## Elastic constant C11, formation energy and maximum zone-centre phonon frequency without LO shift for a set of crystals that contain sodium

Listed: elastic constant C11, formation energy and maximum zone-centre phonon frequency without LO shift of 11 crystals that contain sodium, computed with MACE-MPA-0 in MACE 0.3.16.

| crystal | structure | C11 (GPa) | formation energy (eV/atom) | max. phonon at Γ, no LO shift (cm⁻¹) |
|---|---|---|---|---|
| Na3Ag3I2O2 | P-4m2 | 60 | −0.83 | 368.73 |
| NaLiNb2O6 | R3 | 173 | −2.60 | 871.00 |
| Na2O | Pn-3m | 21 | −1.05 | 435.85 |
| NaTi2BiO6 | P4mm | 186 | −2.58 | 784.74 |
| NaRu2BiO6 | P4/mmm | 219 | −1.16 | 714.11 |
| NaNb2AgO6 | R3 | 180 | −2.26 | 856.04 |
| NaSnP | P4/nmm | 16 | −0.06 | 249.84 |
| Na2CdSe2O6 | R-3m | 73 | −1.33 | 781.81 |
| NaBi2 | cubic Laves | 36 | −0.12 | 80.68 |
| Na5Sr2As3 | I4/mmm | 45 | −0.60 | 183.63 |
| NaBiSe2 | R3m | 40 | −0.58 | 213.07 |

Where the elastic constant C11 is higher, the formation energy is usually lower. The trend is not followed by NaRu2BiO6 and NaLiNb2O6. The elastic constant C11 of NaRu2BiO6 is higher (219 GPa, against 173 GPa for NaLiNb2O6), while the formation energy of NaRu2BiO6, at −1.16 eV/atom, is higher than the −2.60 eV/atom of NaLiNb2O6.